Sheets that contain selenium, calculated ionisation energy, band gap and electron affinity

Entries: 8 sheets that contain selenium. For each, ionisation energy, band gap and electron affinity as calculated with HSE03 (VASP 6.6.1). Input structures: relaxed with PBEsol.

\begin{tabular}{lrrr}
\hline
crystal & ionisation energy (eV) & band gap (eV) & electron affinity (eV) \\
\hline
Sc2Se3 & 6.64 & 2.0 & 4.64 \\
Sn3Se4S2 & 6.62 & 1.6 & 5.05 \\
PbSe & 4.58 & 1.5 & 3.03 \\
Bi2Se3 & 6.25 & 1.3 & 4.94 \\
SnSe2 & 6.39 & 1.3 & 5.14 \\
SbAsTeSe2 & 5.47 & 0.8 & 4.69 \\
GeSnSe4 & 6.13 & 0.7 & 5.41 \\
Hf3SnSe7S & 6.11 & 0.7 & 5.42 \\
\hline
\end{tabular}

Crystals with a larger band gap mostly have a smaller electron affinity. Counterexample: band gap of Sn3Se4S2 is larger than that of SbAsTeSe2 (1.6 eV, 0.8 eV), yet the electron affinity of Sn3Se4S2 is larger (5.05 eV, 4.69 eV).